Calculation of band gaps for crystals that contain zirconium

Below, 7 crystals that contain zirconium are listed together with their band gaps, which were obtained from PBE calculations in ABINIT. Prior to these calculations, all structures were relaxed with PBEsol. The mean atomic mass is included for reference and follows from the formula rather than from the calculations.

| crystal | structure | mean atomic mass (u) | band gap (eV) |
|---|---|---|---|
| ZrO2 | Pca2_1 | 41.07 | 3.922 |
| ZrHfTi2O8 | Pm | 41.12 | 3.515 |
| Zr3N4 | I-43d | 47.10 | 1.534 |
| BaZrO3 | cubic perovskite | 55.31 | 3.221 |
| ZrHfTiN3 | P3m1 | 59.93 | 0.000 |
| Zr4AlIn | P-6m2 | 84.45 | 0.000 |
| ZrNbMo2 | Heusler | 94.01 | 0.000 |

Among the crystals, 3 contain oxygen. Their mean band gap is 3.553 eV, against 0.384 eV for the remainder. A tendency is seen for the band gap to fall as the mean atomic mass rises: a higher mean atomic mass mostly goes with a smaller band gap. Against the trend, a higher mean atomic mass is found for BaZrO3 than for Zr3N4 (55.31 u and 47.10 u), whereas the band gap of BaZrO3 is larger: 3.221 eV, compared with 1.534 eV.